**Calculated band gaps for crystals of two elements**

For 10 crystals of two elements I calculated the band gaps with LDA, using ABINIT. The results are in the table below. The crystal structures were relaxed with r2SCAN before these calculations. The mean atomic mass column comes from the chemical formula alone.

```json
[
  {"crystal": "NaN3", "structure": "R-3m", "mean atomic mass (u)": 16, "band gap (eV)": 3.9},
  {"crystal": "ZrO2", "structure": "I4_1/amd", "mean atomic mass (u)": 41, "band gap (eV)": 3.8},
  {"crystal": "SiC", "structure": "P3m1", "mean atomic mass (u)": 20, "band gap (eV)": 1.9},
  {"crystal": "Si7Ge", "structure": "Cm", "mean atomic mass (u)": 34, "band gap (eV)": 0.5},
  {"crystal": "GaN", "structure": "rock salt", "mean atomic mass (u)": 42, "band gap (eV)": 0.4},
  {"crystal": "NbC", "structure": "rock salt", "mean atomic mass (u)": 52, "band gap (eV)": 0.0},
  {"crystal": "Ta3Cu2", "structure": "P-3m1", "mean atomic mass (u)": 134, "band gap (eV)": 0.0},
  {"crystal": "HgS", "structure": "zinc blende", "mean atomic mass (u)": 116, "band gap (eV)": 0.0},
  {"crystal": "TaCu", "structure": "P4/nmm", "mean atomic mass (u)": 122, "band gap (eV)": 0.0},
  {"crystal": "NaS", "structure": "CsCl type", "mean atomic mass (u)": 28, "band gap (eV)": 0.0}
]
```

Sorting by mean atomic mass puts the crystals roughly, but not exactly, in order of falling band gap. One exception is GaN: its mean atomic mass is higher than that of NaS (42 u against 28 u), yet its band gap is larger (0.4 eV against 0.0 eV).